Band gaps of crystals that contain oxygen

For this table I ran GPAW with PBE+D3 on 7 crystals that contain oxygen and took their band gaps from the output. The crystal structures I started from were relaxed with PBE. Unlike the other columns, the mean atomic mass needs no calculation. The formula determines it.

| crystal | mean atomic mass (u) | band gap (eV) |
|---|---|---|
| AlGa2InO6 (R3) | 38 | 2.375 |
| MgZn3O4 (Cm) | 36 | 1.278 |
| SiO2 (Pbcn) | 20 | 5.051 |
| Ag3AsO4 (P-43n) | 58 | 0.000 |
| ZnO (rock salt) | 41 | 0.730 |
| BeO (rock salt) | 13 | 8.098 |
| AlGaO3 (R-3) | 29 | 3.646 |

The spread in band gap is set by BeO, at 8.098 eV, and Ag3AsO4, at 0.000 eV. There is a loose tendency for crystals with a higher mean atomic mass to have a smaller band gap. An exception I noticed is AlGa2InO6: its mean atomic mass of 38 u is above the 36 u of MgZn3O4, but its band gap, 2.375 eV, is larger than the 1.278 eV I get for MgZn3O4.